The table below lists the density and volume per atom of 12 elemental crystals, calculated with PBEsol+D4 in GPAW.

```
crystal      density (g/cm³)  volume per atom (Å³)
Rh (fcc)                12.8                  13.4
Ir (hcp)                22.9                  13.9
Pd (hcp)                12.2                  14.5
Pt (hcp)                21.7                  14.9
Pt (bcc)                21.7                  14.9
W (bcc)                 19.7                  15.5
Ag (fcc)                11.1                  16.2
Ti (hcp)                 4.8                  16.5
Ga (P2_1/m)              6.6                  17.5
Sn (bcc)                 7.8                  25.1
Sb (I4/mmm)              7.9                  25.6
Pb (fcc)                11.9                  28.9
```

The largest volume per atom in the table belongs to Pb (28.9 Å³), the smallest to Rh (13.4 Å³). There is a general tendency for the volume per atom to be smaller in crystals with a higher density. The tendency does not hold for Pb and Ti: with 11.9 g/cm³ the density of Pb is higher than the 4.8 g/cm³ of Ti, while the volume per atom of Pb, 28.9 Å³, is larger than that of Ti, 16.5 Å³. In the case of Pb and Ti, the larger volume per atom of Pb is more than compensated by its mean atomic mass of 207.20 u, compared with 47.87 u. As a result, Pb is the denser of the two.